# Calculated surface energy and mean nearest-neighbour distance for films with (11-20) faces

The following table covers 12 films with (11-20) faces and gives their surface energy and mean nearest-neighbour distance as calculated with PET-OMat-S in UPET.

| crystal | crystal structure | film | surface energy (J/m²) | mean nearest-neighbour distance (Å) |
|---|---|---|---|---|
| HfZnSb2(11-20) | R3m | 9.0 Å | -0.314 | 2.803 |
| MgZnCdTe3(11-20) | P3m1 | 6.8 Å | 0.247 | 2.718 |
| Zn3SeS2(11-20) | P3m1 | 3.9 Å | 0.270 | 2.296 |
| In3AsPN(11-20) | P3m1 | 4.0 Å | 0.307 | 2.328 |
| BeTe(11-20) | wurtzite | 14.0 Å | 0.358 | 2.416 |
| Al2SbAs(11-20) | R3m | 8.4 Å | 0.547 | 2.518 |
| Zr2FeRuSe2(11-20) | R3m | 6.3 Å | 1.075 | 2.482 |
| LiFeN(11-20) | P6_3mc | 8.8 Å | 1.159 | 1.855 |
| TaSi2C3(11-20) | P3m1 | 7.0 Å | 1.226 | 1.798 |
| IrRuSi4(11-20) | R-3m | 5.7 Å | 1.259 | 2.407 |
| NbSiC2(11-20) | P3m1 | 6.4 Å | 1.768 | 1.906 |
| TiTaC2(11-20) | R-3m | 4.6 Å | 3.439 | 2.147 |

A higher surface energy usually goes with a smaller mean nearest-neighbour distance in this set. One exception is Zr2FeRuSe2(11-20) compared with Zn3SeS2(11-20). Its surface energy is higher (1.075 J/m² against 0.270 J/m²), while its mean nearest-neighbour distance is larger (2.482 Å against 2.296 Å). TiTaC2(11-20) tops the table in surface energy with 3.439 J/m². HfZnSb2(11-20) sits at the bottom with -0.314 J/m². Averaged over the 3 crystals that contain carbon, the surface energy is 2.144 J/m². The other crystals average 0.545 J/m².